Below are the change in volume per atom, distance to the site's neighbours and maximum gap near the Fermi level for 9 point defects in crystals that contain germanium. All values come from r2SCAN calculations that I ran in VASP.

```
crystal   crystal structure                      defect  change in volume (%)  mean distance to neighbours (Å)  max. gap near the Fermi level (eV)
GeO2                 P3_121                    16.7% Ga                 -0.09                           1.8372                               3.070
GeC7                  P-43m  Si-doped, cell of 64 atoms                 -0.52                           1.7565                               2.667
Ge2SiN4              P2_1/m                     6.25% O                  1.54                           1.9035                               2.521
GeC             zinc blende  Al-doped, cell of 32 atoms                  0.12                           1.9993                               1.918
GePbTeS                 R3m                    14.3% As                 -1.83                           2.5694                               0.657
Mg2Ge          antifluorite  Ca-doped, cell of 24 atoms                  2.77                           2.8403                               0.561
SiGe3O8                P2/m                    12.5% Cl                 27.89                           2.5616                               0.521
SiGe3                  C2/m  In-doped, cell of 32 atoms                  1.91                           2.5635                               0.370
Mg8SiGe3              Pm-3m  Sb-doped, cell of 24 atoms                  2.29                           2.9124                               0.318
```

The data show an inverse link between maximum gap near the Fermi level and change in volume per atom, although some crystals may not follow it. Not every crystal fits. Compared with GePbTeS with 14.3% As, GeO2 with 16.7% Ga has a larger maximum gap near the Fermi level (3.070 eV versus 0.657 eV) but a larger change in volume per atom (-0.09 % versus -1.83 %). The same happens with Ca-doped Mg2Ge and In-doped SiGe3. Although Ca-doped Mg2Ge has the larger maximum gap near the Fermi level (0.561 eV versus 0.370 eV), its change in volume per atom is larger: 2.77 % against 1.91 % for In-doped SiGe3. The 4 crystals that contain silicon have a mean change in volume per atom of 8.41 %. For the others the mean is 0.09 %.